We start with 13 films with (001) faces. Their surface energy and electron affinity were calculated with PBEsol in GPAW, and the table shows the results.

| crystal | crystal structure | film | surface energy (J/m²) | electron affinity (eV) |
|---|---|---|---|---|
| KVSe2(001) | C2/c | 7.8 Å | 0.752 | 3.782 |
| NaBF4(001) | Cmcm | 3.4 Å | 0.135 | 1.581 |
| PbF2(001) | P2_12_12_1 | 16.1 Å | 0.315 | 2.431 |
| MgSn2O5(001) | Cmcm | 10.2 Å | 1.743 | 5.593 |
| SnO2(001) | Pbcn | 10.5 Å | 1.582 | 6.670 |
| LiCl(001) | rock salt | 10.2 Å | 0.172 | 1.163 |
| NbInO4(001) | P2/c | 10.3 Å | 1.256 | 4.087 |
| MgS(001) | rock salt | 12.9 Å | 0.496 | 2.794 |
| NaH(001) | rock salt | 14.3 Å | 0.231 | 0.915 |
| HfTiO4(001) | C2/m | 12.9 Å | 0.609 | 3.571 |
| Zn2Te3O8(001) | C2/c | 11.5 Å | 0.393 | 2.591 |
| CaMgO4(001) | P2_1/c | 7.7 Å | 0.697 | 1.552 |
| LaRhO3(001) | Pnma | 5.4 Å | 1.343 | 4.203 |

MgSn2O5(001) stands out with the highest surface energy in the table (1.743 J/m²), while the lowest surface energy belongs to NaBF4(001) (0.135 J/m²). Crystals with a larger electron affinity tend to have a higher surface energy as well, although the trend is not strict.

Look at Zn2Te3O8(001) and CaMgO4(001) to see that the rule is not strict: Zn2Te3O8(001) has a larger electron affinity (2.591 eV against 1.552 eV), but a lower surface energy (0.393 J/m² against 0.697 J/m²). We see a further exception when NaBF4(001) is compared with NaH(001). Here NaBF4(001) has the larger electron affinity, 1.581 eV against 0.915 eV for NaH(001). Its surface energy, however, is lower: 0.135 J/m² for NaBF4(001) and 0.231 J/m² for NaH(001). The 7 crystals that contain oxygen have a mean surface energy of 1.089 J/m², while the rest average 0.350 J/m².